**Results for films that contain gallium: mean nearest-neighbour distance and surface energy**

The table below lists the mean nearest-neighbour distance and surface energy of 17 films that contain gallium, which we calculate with PET-MAD-S 1.6 in UPET.

| crystal | crystal structure | film | mean nearest-neighbour distance (Å) | surface energy (J/m²) |
|---|---|---|---|---|
| LiGaS2(11-20) | P3m1 | 3.8 Å | 2.205 | 0.271 |
| Ga2SeS2(100) | Imm2 | 7.5 Å | 2.241 | 0.386 |
| AlGa(100) | Cmmm | 18.2 Å | 2.808 | 0.710 |
| Zr2Ga(100) | I4/mcm | 13.2 Å | 2.782 | 2.156 |
| KGaF4(100) | I-4m2 | 14.9 Å | 1.930 | 0.090 |
| AlGaSbAs(11-20) | P3m1 | 6.3 Å | 2.486 | 0.562 |
| GaAgSe2(110) | I-42d | 6.4 Å | 2.413 | 0.369 |
| AlGaS3(010) | Cm | 5.4 Å | 2.228 | 0.288 |
| ScGaN2(11-20) | P3m1 | 5.0 Å | 1.928 | 1.619 |
| AlGaSbP(11-20) | P3m1 | 8.2 Å | 2.418 | 0.473 |
| Ga3Bi2As(010) | Imm2 | 19.4 Å | 2.562 | 0.361 |
| GaSnTe2(110) | P4/mmm | 15.2 Å | 2.970 | 0.228 |
| Ti2GaC(11-20) | P6_3/mmc | 7.6 Å | 2.221 | 2.495 |
| Li2GaPt(110) | F-43m | 8.5 Å | 2.528 | 0.973 |
| GaSe(10-10) | NiAs type | 9.8 Å | 2.644 | 0.248 |
| Ga2InAsP2(010) | Imm2 | 8.0 Å | 2.405 | 0.722 |
| AlGaAsN(11-20) | P3m1 | 5.4 Å | 1.993 | 0.455 |

The surface energy ranges from 0.090 J/m² for KGaF4(100) to 2.495 J/m² for Ti2GaC(11-20). In this table, the mean nearest-neighbour distance does not follow the surface energy in any clear way.